The table lists 13 crystals of space group P3m1 that contain selenium with their lattice parameter a and elastic constant C33. We calculated these values with MACE-MPA-0, using MACE.

```
crystal      a (Å)  C33 (GPa)
Cd6TeSe2S3   4.347      72.72
EuZn2SeC     3.857     125.41
LaGdSeO2     4.016     183.25
Mg3Hg5SeS7   4.200      79.18
Mg6Te5Se     4.551      64.52
MgCd3Se2S2   4.274      77.66
CdPbSe2      4.419      50.53
Zn8TeSe3S4   3.993     114.59
Mg6TeSe4S    4.292      69.28
Zn3Te2Se     4.287      86.47
CdSiSeC      3.773     134.41
MgHgTeSe     4.569      65.51
Ca8MgCdSe10  4.968      85.25
```

Crystals with a larger lattice parameter a tend to have a lower elastic constant C33. The trend is not strict. Compare Ca8MgCdSe10 with Mg6TeSe4S. The lattice parameter a is larger for Ca8MgCdSe10 (4.968 Å against 4.292 Å). The elastic constant C33 is higher for Ca8MgCdSe10 (85.25 GPa against 69.28 GPa). The lattice parameter a barely separates LaGdSeO2 (4.016 Å) from Zn8TeSe3S4 (3.993 Å). The elastic constant C33 does, with 183.25 GPa against 114.59 GPa.